Maximum atomic spin moment and gap between filled and empty levels of bismuth-doped crystals

The table below lists the maximum atomic spin moment and gap between filled and empty levels of 9 bismuth-doped crystals. All values were calculated with HSE06 in VASP 6.6.1. The crystal structures used here had been relaxed beforehand with r2SCAN.

| crystal | crystal structure | defect | max. spin moment of an atom (μB) | gap between filled and empty levels (eV) |
|---|---|---|---|---|
| Mg2GeO4 | spinel | Bi-doped, cell of 56 atoms | 0.174 | 1.41 |
| La2MgGeO6 | R-3 | Bi-doped, cell of 70 atoms | 0.243 | 1.41 |
| Zr3TiO8 | P-43m | Bi-doped, cell of 48 atoms | 0.213 | 1.35 |
| SnS2 | I-42d | Bi-doped, cell of 30 atoms | 0.152 | 0.99 |
| Sr2ZnN2 | I4/mmm | Bi-doped, cell of 25 atoms | 0.275 | 0.75 |
| K2SnAs2 | Ibam | Bi-doped, cell of 30 atoms | 0.102 | 0.60 |
| Sn2O3 | – | Bi-doped, sheet, cell of 30 atoms | 0.233 | 0.42 |
| Ag2SO3 | P2_1/c | Bi-doped, cell of 48 atoms | 0.191 | 0.40 |
| Sn3Se5S | – | Bi-doped, sheet, cell of 27 atoms | 0.243 | 0.17 |

No clear relation between maximum atomic spin moment and gap between filled and empty levels could be seen in this table. Bi-doped Sr2ZnN2 came out with the largest maximum atomic spin moment, 0.275 μB, and Bi-doped K2SnAs2 with the smallest maximum atomic spin moment, 0.102 μB.